The table below gives the change in volume per atom and maximum gap near the Fermi level of 16 point defects in crystals that contain selenium, calculated with r2SCAN+rVV10 in VASP.

| crystal | crystal structure | defect | change in volume (%) | max. gap near the Fermi level (eV) |
|---|---|---|---|---|
| SnBiSbSe4 | R3m | As-doped, cell of 28 atoms | -1.6 | 0.303 |
| W4TeSe7 | P3m1 | Sb-doped, cell of 36 atoms | 0.6 | 0.403 |
| Ge4Se3S | Pm | 12.5% Ga | -1.6 | 0.410 |
| GeSb2Te3Se | Pm | I-doped, cell of 28 atoms | 2.5 | 0.419 |
| W2Te2SeS | P3m1 | Br-doped, cell of 24 atoms | 1.2 | 0.482 |
| Ge2SeS | Pmn2_1 | 25% Cl | -0.3 | 0.504 |
| ZrSe2 | CdI2 type | In-doped, cell of 27 atoms | -0.5 | 0.589 |
| Ge8Se7S | Pm | 12.5% Ga | -1.6 | 0.608 |
| W4TeSe3S4 | Pm | 12.5% Cr | -0.9 | 0.616 |
| SnSeS | P3m1 | Al-doped, cell of 24 atoms | -4.4 | 0.720 |
| HfSe2 | CdI2 type | Br-doped, −0.5% biaxial strain in the (0001) plane, cell of 27 atoms | 0.4 | 0.741 |
| GeSe | Pnma | Br-doped, cell of 32 atoms | -1.5 | 0.780 |
| WMoSe2S2 | P-6m2 | Sb-doped, cell of 24 atoms | 1.9 | 0.786 |
| Mo4Te5Se3 | Pm | Bi-doped, cell of 24 atoms | 0.8 | 0.815 |
| GaSe | R3m | 12.5% Br, −1.5% biaxial strain in the (0001) plane | 0.0 | 0.848 |
| Bi2SeO5 | Aem2 | Hf-doped, cell of 32 atoms | -2.9 | 2.592 |

The maximum gap near the Fermi level ranges from 0.303 eV for As-doped SnBiSbSe4 up to 2.592 eV for Hf-doped Bi2SeO5. In this table the maximum gap near the Fermi level and the change in volume per atom vary without any obvious connection to one another. Br-doped GeSe and Sb-doped WMoSe2S2 are practically level in maximum gap near the Fermi level, with 0.780 eV and 0.786 eV, yet their change in volume per atom differs clearly, being -1.5 % for the former and 1.9 % for the latter.